### Calculated values of density, Young's modulus and Debye temperature for crystals of space group P4/nmm

Calculations with r2SCAN in GPAW 26.7.0 supply the density, Young's modulus and Debye temperature of 6 crystals of space group P4/nmm, and the table collects the results.

```json
[
  {"crystal": "KNaSe", "density (g/cm³)": 2.5, "Young's modulus (GPa)": 28, "elastic Debye temperature (K)": 222.1},
  {"crystal": "KMnAs", "density (g/cm³)": 3.8, "Young's modulus (GPa)": 51, "elastic Debye temperature (K)": 265.4},
  {"crystal": "NaCuSe", "density (g/cm³)": 4.9, "Young's modulus (GPa)": 60, "elastic Debye temperature (K)": 273.2},
  {"crystal": "NaTiAs", "density (g/cm³)": 3.8, "Young's modulus (GPa)": 62, "elastic Debye temperature (K)": 302.3},
  {"crystal": "NaCuS", "density (g/cm³)": 3.9, "Young's modulus (GPa)": 74, "elastic Debye temperature (K)": 352.2},
  {"crystal": "CoSiGe", "density (g/cm³)": 6.5, "Young's modulus (GPa)": 147, "elastic Debye temperature (K)": 406.9}
]
```

The Young's modulus ranges from 28 GPa for KNaSe up to 147 GPa for CoSiGe, so these two crystals mark the lowest and the highest Young's modulus in the table. If the table is sorted by Young's modulus, it is at the same time sorted by Debye temperature, and this holds for every crystal.